Computed elastic constant C11, minimum optical phonon frequency and maximum zone-centre phonon frequency without LO shift across crystals that contain niobium

We ran PET-MAD-S 1.6 calculations in UPET for 15 crystals that contain niobium, and the table shows the resulting elastic constant C11, minimum optical phonon frequency and maximum zone-centre phonon frequency without LO shift.

| crystal | C11 (GPa) | min. optical phonon at Γ (cm⁻¹) | max. phonon at Γ, no LO shift (cm⁻¹) |
|---|---|---|---|
| Nb4Al3 (P6/mmm) | 278 | 138 | 513.0 |
| Nb7Mo (I4/mmm) | 141 | 99 | 197.4 |
| HfTi2NbN4 (P4mm) | 408 | 85 | 599.6 |
| Ta2Nb2CN3 (P3m1) | 484 | 96 | 661.9 |
| TiNb5N6 (R32) | 489 | 187 | 685.1 |
| HfTa2Nb2C5 (R-3m) | 462 | 80 | 637.1 |
| Nb5MoP3C3 (P3m1) | 353 | 70 | 637.5 |
| TiNbB (P3m1) | 284 | 227 | 583.0 |
| NbWO4 (I-4m2) | 624 | 118 | 611.7 |
| NbVPC (P-6m2) | 364 | 133 | 587.6 |
| Nb2Mo (P-3m1) | 179 | 146 | 168.5 |
| TaNbN2 (P4/mmm) | 373 | -314 | 427.6 |
| HfNbW4C6 (P3m1) | 464 | 54 | 677.1 |
| NbRu11 (R32) | 416 | 109 | 229.3 |
| HfNb2C (P6_3/mmc) | 244 | 36 | 591.8 |

Among the crystals in the table, TiNbB has the highest minimum optical phonon frequency at 227 cm⁻¹, and TaNbN2 has the lowest at -314 cm⁻¹. We see no clear connection between maximum zone-centre phonon frequency without LO shift and minimum optical phonon frequency across these crystals. Of the crystals in the table, 3 contain tantalum. Their mean minimum optical phonon frequency is -46 cm⁻¹, while the rest average 117 cm⁻¹. The phonon frequencies are listed below. Any negative number here marks an imaginary frequency, which shows that the structure is unstable in this form.